The mean nearest-neighbour distance, surface energy and ionisation energy of films that contain oxygen

Here we compare 11 films that contain oxygen. For each, the table gives the mean nearest-neighbour distance, surface energy and ionisation energy. These were calculated with PBE, using GPAW.

| crystal | crystal structure | film | mean nearest-neighbour distance (Å) | surface energy (J/m²) | ionisation energy (eV) |
|---|---|---|---|---|---|
| SiO2(0001) | P3_121 | 7.4 Å | 1.60 | 2.172 | 8.45 |
| GeO2(0001) | P3_221 | 5.8 Å | 1.73 | 1.585 | 8.19 |
| HfSiO4(001) | P2_1/c | 10.0 Å | 1.80 | 0.953 | 5.85 |
| Al2CuAgO4(11-20) | P-6m2 | 4.4 Å | 1.85 | 1.288 | 4.59 |
| TiO2(001) | Pnma | 4.5 Å | 1.87 | 0.741 | 6.35 |
| AlInCu2O4(010) | C2/m | 4.6 Å | 1.87 | 0.913 | 4.75 |
| InCu3O2(0001) | R-3m | 9.8 Å | 1.95 | 0.103 | 4.52 |
| HfGeO4(010) | Cmmm | 10.0 Å | 1.96 | 1.211 | 6.95 |
| SnO2(010) | Pbcn | 8.7 Å | 2.02 | 1.308 | 7.26 |
| ZnO(001) | rock salt | 6.5 Å | 2.14 | 0.622 | 5.17 |
| K2O(0001) | P-3 | 4.5 Å | 2.63 | 0.006 | 1.66 |

- The surface energy is highest for SiO2(0001) (2.172 J/m²). It is lowest for K2O(0001) (0.006 J/m²).
- A higher surface energy usually means a higher ionisation energy in this table. The link is a tendency, not an exact one.
- Compare Al2CuAgO4(11-20) with TiO2(001). The surface energy of Al2CuAgO4(11-20) is higher, 1.288 J/m² against 0.741 J/m². But the ionisation energy of Al2CuAgO4(11-20) is lower, 4.59 eV against 6.35 eV.